Table of ionisation energy, electron affinity and band gap for films with (001) faces

For each of 14 films with (001) faces, the table gives ionisation energy, electron affinity and band gap. Values are results of revTPSS calculations carried out with VASP. The crystal structures had been relaxed with PBEsol before these calculations.

| crystal | crystal structure | film | ionisation energy (eV) | electron affinity (eV) | band gap (eV) |
|---|---|---|---|---|---|
| SnO2(001) | rutile | 6.4 Å | 6.92 | 5.902 | 1.017 |
| Na3AlP2(001) | Ibam | 6.7 Å | 4.00 | 2.846 | 1.158 |
| Ba2HfO4(001) | I4/mmm | 6.7 Å | 3.66 | 0.849 | 2.807 |
| ZrHfO4(001) | P2_1/c | 8.0 Å | 6.34 | 2.732 | 3.608 |
| Ba2ZnO3(001) | C2/c | 18.7 Å | 4.08 | 1.446 | 2.636 |
| ZnSn2O5(001) | Cmcm | 15.4 Å | 6.45 | 5.511 | 0.935 |
| LiAlO2(001) | P4_12_12 | 4.7 Å | 6.07 | 2.362 | 3.704 |
| CaBr2(001) | Pnnm | 10.8 Å | 6.52 | 1.722 | 4.799 |
| GeO2(001) | rutile | 7.2 Å | 7.05 | 6.272 | 0.782 |
| LiCl(001) | rock salt | 12.7 Å | 7.11 | 0.886 | 6.228 |
| Zn3SbP5(001) | – | 14 Å, Sb at the surface | 4.41 | 3.101 | 1.306 |
| SnS2(001) | Fd-3m | 10.4 Å | 6.00 | 4.949 | 1.050 |
| ZnP2(001) | – | 14 Å, P at the surface | 5.03 | 3.468 | 1.560 |
| HfO2(001) | rutile | 8.0 Å | 5.17 | 1.730 | 3.437 |

There is a tendency for the band gap to be smaller in crystals whose electron affinity is larger, with some exceptions. ZrHfO4(001) and Ba2ZnO3(001) do not follow this tendency. ZrHfO4(001) has the larger electron affinity (2.732 eV against 1.446 eV), but its band gap (3.608 eV) is larger than that of Ba2ZnO3(001) (2.636 eV). LiCl(001) has the largest band gap in this set (6.228 eV). The smallest value is that of GeO2(001) (0.782 eV). A mean band gap of 1.001 eV is found for the 3 crystals that contain tin, and one of 2.911 eV for the rest.